**Elastic constant C44 and formation energy in a set of crystals that contain niobium**

For 15 crystals that contain niobium, the elastic constant C44 and formation energy were calculated with PET-OMat-S using UPET, and the results are given below. The mean atomic mass is taken from the formula, so it is not an output of the calculations.

| crystal | mean atomic mass (u) | C44 (GPa) | formation energy (eV/atom) |
|---|---|---|---|
| Zr2Hf2NbN5 (R-3m) | 70.2 | 173 | -1.6574 |
| Ti3NbN4 (R-3m) | 36.6 | 173 | -1.5718 |
| HfNbAlN3 (P3m1) | 56.7 | 153 | -1.2752 |
| Ta2NbV3N6 (P-6) | 57.6 | 171 | -1.0818 |
| Ta3NbV2N6 (P-6) | 68.5 | 162 | -1.0536 |
| TaNb2V3N6 (P-6) | 50.3 | 166 | -1.0521 |
| TiNb3C2N2 (R3m) | 47.3 | 142 | -0.9184 |
| Nb2CrWN2 (P4mm) | 74.9 | 107 | -0.6831 |
| TaNbS8 (P422) | 53.0 | 42 | -0.5501 |
| NbMoN2 (R-3m) | 54.2 | 148 | -0.5086 |
| NbGaNi2 (P4/mmm) | 70.0 | 112 | -0.2958 |
| Nb8AlNi2Si (P422) | 76.3 | 86 | -0.2590 |
| NbCuRhRu (P4mm) | 90.1 | 76 | -0.1850 |
| Ta2Nb3C5 (P-6m2) | 70.1 | 53 | -0.1782 |
| NbMoSi2 (R-3m) | 61.3 | 98 | 0.0031 |

As a tendency, the formation energy decreases as the elastic constant C44 increases, so crystals with a higher elastic constant C44 mostly show a lower formation energy. An exception is NbMoSi2, whose elastic constant C44 of 98 GPa is higher than that of TaNbS8 (42 GPa), while its formation energy, 0.0031 eV/atom, is higher than that of TaNbS8, -0.5501 eV/atom. The 9 crystals that contain nitrogen have a mean elastic constant C44 of 155 GPa, while the others have one of 78 GPa. Whether all of these crystals can be made is not shown by the calculations, and some exist only on paper.